## Crystals that contain indium compared by band gap and density

The band gap and density listed here for 11 crystals that contain indium are calculated values (PBEsol, VASP). The mean atomic mass is taken from the formula, not computed.

| crystal | band gap (eV) | density (g/cm³) | mean atomic mass (u) |
|---|---|---|---|
| Ga5InN6 (P2/m) | 0.000 | 7.60 | 46 |
| Zr4AlIn (P-6m2) | 0.000 | 6.73 | 84 |
| Y2ScInN4 (R3m) | 0.768 | 6.25 | 49 |
| Sc4AlIn3N8 (Cm) | 0.961 | 6.05 | 41 |
| AlIn2AsN2 (P3m1) | 0.000 | 5.85 | 60 |
| HfIn4Si2GeO14 (Cm) | 2.468 | 5.76 | 45 |
| Sc3In5N8 (P-4) | 1.391 | 5.68 | 51 |
| GaInSb2 (F-43m) | 0.000 | 5.62 | 107 |
| Al6InN7 (R-3m) | 2.952 | 5.00 | 27 |
| Al5InN6 (R3) | 2.905 | 4.12 | 28 |
| Na3In (Fm-3m) | 0.000 | 2.66 | 46 |

Crystals with a larger band gap tend to have a lower mean atomic mass. Not every pair fits. Although the band gap of Sc3In5N8 is larger than that of Ga5InN6 (1.391 eV, 0.000 eV), its mean atomic mass, 51 u, is higher than the 46 u of Ga5InN6.